# Results for crystals that contain tellurium: elastic constant C33 and longitudinal speed of sound

The table lists the elastic constant C33 and longitudinal speed of sound of 10 crystals that contain tellurium, calculated with SG4 in VASP.

```
crystal,structure,C33 (GPa),longitudinal speed of sound (km/s)
TeO3,R-3c,259.4,6.1
Ga3CuP2Te2,P-4m2,102.8,4.7
GaHgSbTe,R3m,91.1,3.3
InCdAsTe,R3m,84.9,3.5
AlAgTe2,P-4m2,66.4,3.6
Zn2GaAgTe4,I-42m,65.4,3.6
In4GeSb2Te,I-42m,60.2,3.5
GaAgHg2Te4,I-42m,55.9,3.0
Ga2TeS2,I4_1md,51.2,3.5
Ga2TeSe2,I4_1md,39.3,2.9
```

Crystals with a higher elastic constant C33 tend to have a higher longitudinal speed of sound as well, though not without exception. GaHgSbTe is an exception to this: its elastic constant C33 is higher than that of Zn2GaAgTe4 (91.1 GPa against 65.4 GPa), yet its longitudinal speed of sound is lower (3.3 km/s against 3.6 km/s).